Each row of the table is one of 10 films with (110) faces that contain oxygen. The columns hold electron affinity and ionisation energy, and these were computed in GPAW 26.7.0 with PBEsol.

| crystal | crystal structure | film | electron affinity (eV) | ionisation energy (eV) |
|---|---|---|---|---|
| BaSrO2(110) | P4/mmm | 5.4 Å | 1.139 | 2.882 |
| Ba2CaMoO6(110) | Fm-3m | 5.9 Å | 2.244 | 4.783 |
| Zn2SO(110) | P4/mmm | 7.1 Å | 4.744 | 5.200 |
| ZnO(110) | zinc blende | 6.4 Å | 4.688 | 6.025 |
| Cd2As2SeO6(110) | – | 11 Å, Se at the surface | 4.708 | 6.348 |
| LuPO4(110) | I4_1/amd | 7.2 Å | 2.923 | 7.498 |
| YVO4(110) | I4_1/amd | 10.1 Å | 4.833 | 7.565 |
| ScTaO4(110) | I4_1md | 7.1 Å | 4.278 | 7.646 |
| GeO2(110) | I-42d | 5.4 Å | 5.717 | 7.985 |
| SnSiO4(110) | C222_1 | 15.3 Å | 5.741 | 8.307 |

SnSiO4(110) has the largest electron affinity in the table, 5.741 eV. At the other end, BaSrO2(110) has the smallest electron affinity, 1.139 eV. The electron affinity and the ionisation energy tend to move together. A crystal with a larger electron affinity usually has a higher ionisation energy as well. Zn2SO(110) and LuPO4(110) go against this tendency. Zn2SO(110) has the larger electron affinity of the two (4.744 eV and 2.923 eV), but its ionisation energy of 5.200 eV is lower than that of LuPO4(110), which is 7.498 eV. Compare Zn2SO(110) with YVO4(110). With an electron affinity of 4.744 eV and 4.833 eV, the two are close. With an ionisation energy of 5.200 eV and 7.565 eV, they are not.